Comparing crystals that contain magnesium by band gaps

For 9 crystals that contain magnesium we calculated the band gaps with PBE in GPAW 26.7.0, and the results are in the table below. We relaxed the structures with PBEsol first and then ran the calculations on them. The mean atomic mass is simply derived from the formula, so it does not depend on the calculations. As is usual for PBE, the band gaps here are likely smaller than measured values.

```
crystal            mean atomic mass (u)  band gap (eV)
MgCdTe2 (P-4m2)                   97.98          1.534
Mg2Cd2HgSe4S (Pm)                 82.20          0.598
MgFeCuMo (P4mm)                   59.91          0.000
MgZn5S6 (P3m1)                    45.30          2.348
Mg5Cd3S8 (Cmm2)                   44.70          2.360
MgCdNF (P3m1)                     42.43          0.000
Mg2PBr (P-6m2)                    39.87          0.741
Mg4CdS5 (P3m1)                    36.99          2.235
Li4Mg (C2/m)                      10.41          0.000
```

Averaged over the 4 crystals that contain sulfur, the band gap is 1.885 eV. For the rest it is 0.455 eV. There is no clear pattern linking the mean atomic mass to the band gap in this table.